## Band gaps of crystals that contain sulfur

The table lists the calculated band gaps of 9 crystals that contain sulfur, obtained with r2SCAN in GPAW. Before these calculations, the structures were relaxed with PBEsol. Mean atomic mass is fixed by the formula and needs no calculation.

| crystal | structure | mean atomic mass (u) | band gap (eV) |
|---|---|---|---|
| ScCu3S3 | R-3 | 47.4 | 1.181 |
| NbCu3Se3S | R3m | 69.1 | 1.544 |
| Zn2SeS | Pmc2_1 | 60.4 | 2.330 |
| CaS | rock salt | 36.1 | 2.756 |
| BeS | zinc blende | 20.5 | 3.550 |
| NaLi5S3 | Imm2 | 17.1 | 3.935 |
| Cu4SeSO2 | P2 | 49.7 | 0.000 |
| InTlS2 | P6_3/mmc | 95.8 | 0.460 |
| Al2CdS4 | spinel | 42.1 | 3.005 |

Mean atomic mass and band gap tend to move in opposite directions, a higher mean atomic mass mostly going with a smaller band gap. Although the mean atomic mass of NbCu3Se3S is higher than that of Cu4SeSO2 (69.1 u against 49.7 u), its band gap is larger (1.544 eV against 0.000 eV).